### Computed effective electron mass, volume per atom and band gap, crystals that contain sodium

The table lists the effective electron mass, volume per atom and band gap of 8 crystals that contain sodium, calculated with PBE+D3 in VASP 6.6.1.

```
crystal               electron mass (mₑ)  volume per atom (Å³)  band gap (eV)
Na2Se (antifluorite)                 0.2                25.491          2.147
Na2O (antifluorite)                  0.3                14.013          2.030
Na3BrO (Pm-3m)                       0.3                19.049          1.941
Na2S (antifluorite)                  0.3                22.407          2.620
Na2TlAgO2 (I4mm)                     0.9                17.861          1.074
Na3ClO (Pm-3m)                       0.4                18.113          2.118
Na3IO (Pm-3m)                        0.3                20.540          2.115
Na3P (P6_3/mmc)                      0.1                22.471          0.551
```

Crystals with a larger effective electron mass mostly have a smaller volume per atom. Compare Na3ClO and Na2O. The effective electron mass is 0.4 mₑ for Na3ClO and 0.3 mₑ for Na2O, and the volume per atom is 18.113 Å³ for Na3ClO and 14.013 Å³ for Na2O. The crystal with the larger effective electron mass thus has the larger volume per atom, against the tendency. The 5 crystals that contain oxygen have a mean effective electron mass of 0.4 mₑ. The others average 0.2 mₑ.